# Table of elastic constant C44 and bulk modulus, crystals that contain hafnium

We calculated elastic constant C44 and bulk modulus for 16 crystals that contain hafnium. The runs used r2SCAN in the unnamed plane-wave code. Results are in the table.

```
crystal,structure,C44 (GPa),bulk modulus (GPa)
HfZn3Al3,R-3m,41.16,89
HfZn2Ge,P4/mmm,62.11,115
HfAl2,P6/mmm,91.84,119
HfSiS,P4/nmm,98.20,141
BaSrHfTiO6,P4/nmm,106.07,176
CaHf2PbO6,P4/mmm,64.77,177
HfPbO3,cubic perovskite,76.53,179
HfTa2SiC4,P3m1,57.13,191
HfAl2W3C2,P3m1,155.60,204
HfSnO4,P-42_1m,104.49,217
Zr2HfC2N,P3m1,188.26,244
HfC,rock salt,189.22,246
HfTi2CN2,P-3m1,193.67,254
Hf2TaNbC4,P4/mmm,196.74,285
HfNb2VN4,P-6m2,152.98,311
HfTaNb2N4,P-6m2,176.74,322
```

The bulk modulus ranges from 89 GPa for HfZn3Al3 to 322 GPa for HfTaNb2N4. Sorting by bulk modulus roughly sorts by elastic constant C44 too. A higher bulk modulus mostly means a higher elastic constant C44. An exception: HfTa2SiC4 has a higher bulk modulus than HfAl2 (191 GPa, 119 GPa), but a lower elastic constant C44 (57.13 GPa, 91.84 GPa).